## Mean nearest-neighbour distance and surface energy across films with (11-20) faces

The table below covers 15 films with (11-20) faces. The mean nearest-neighbour distance and surface energy in it were calculated with MACE-MPA-0+D3(BJ), using MACE.

| crystal | crystal structure | film | mean nearest-neighbour distance (Å) | surface energy (J/m²) |
|---|---|---|---|---|
| ZnSiO3(11-20) | R3m | 7.8 Å | 1.752 | 0.137 |
| MgZn3O4(11-20) | P3m1 | 4.9 Å | 1.925 | 1.379 |
| LaMg2TaO6(11-20) | R-3 | 8.4 Å | 2.015 | 1.138 |
| MgPbO3(11-20) | R3c | 10.8 Å | 2.066 | 1.380 |
| Al2TeC(11-20) | R3m | 5.4 Å | 2.093 | 0.864 |
| Rb2LiFeF6(11-20) | P-3m1 | 12.1 Å | 2.125 | 0.464 |
| HfC(11-20) | P6_3mc | 9.5 Å | 2.146 | 2.390 |
| LaLuO3(11-20) | P3m1 | 5.6 Å | 2.174 | 1.449 |
| In2PN(11-20) | P3m1 | 3.9 Å | 2.193 | 0.690 |
| AlP(11-20) | wurtzite | 3.9 Å | 2.288 | 0.951 |
| GaP(11-20) | wurtzite | 5.8 Å | 2.326 | 0.908 |
| Gd2SeO2(11-20) | P-3m1 | 5.8 Å | 2.374 | 1.488 |
| GaAlAs2(11-20) | P3m1 | 8.1 Å | 2.441 | 0.794 |
| MnCdSe2(11-20) | R3m | 8.6 Å | 2.529 | 0.552 |
| CdPbSeS(11-20) | R3m | 4.1 Å | 2.636 | 0.364 |

The surface energy spans from 0.137 J/m² for ZnSiO3(11-20) up to 2.390 J/m² for HfC(11-20). If you try to match surface energy against mean nearest-neighbour distance, nothing systematic comes out here.